### Formation energy, Young's modulus, longitudinal speed of sound and transverse speed of sound of crystals that contain scandium

We now look at 9 crystals that contain scandium. Their formation energy, Young's modulus, longitudinal speed of sound and transverse speed of sound, as given below, come from PET-MAD-S 1.6+D3(BJ) calculations carried out in UPET.

```
crystal       structure  formation energy (eV/atom)  Young's modulus (GPa)  longitudinal speed of sound (km/s)  transverse speed of sound (km/s)
BaScGeH           P-6m2                      −0.723                  80.02                               4.445                               2.6
ScAlGa2Se6           R3                      −0.941                  62.00                               4.482                               2.1
ScAl3B2N6            P1                      −1.447                 337.17                              10.839                               6.1
LuScInN3           Imm2                      −1.499                 310.21                               6.447                               3.9
Sc3Al4InN8         R-3m                      −1.572                 412.96                               9.591                               5.9
YSc4Al4GaN10         C2                      −1.675                 374.91                               9.375                               5.7
Sc5Al3N8           Cmm2                      −1.946                 419.12                              10.299                               6.4
YSc2N3            P-3m1                      −2.180                 349.74                               8.671                               5.5
YSc4N5             I4/m                      −2.219                 368.34                               9.125                               5.8
```

There is a general tendency for the transverse speed of sound to be higher in crystals whose longitudinal speed of sound is higher. An exception appears with ScAlGa2Se6 and BaScGeH. The transverse speed of sound of ScAlGa2Se6 is lower (2.1 km/s, against 2.6 km/s for BaScGeH), even though ScAlGa2Se6 has the higher longitudinal speed of sound (4.482 km/s, against 4.445 km/s). For the transverse speed of sound, the two extremes are Sc5Al3N8, at 6.4 km/s, and ScAlGa2Se6, at 2.1 km/s.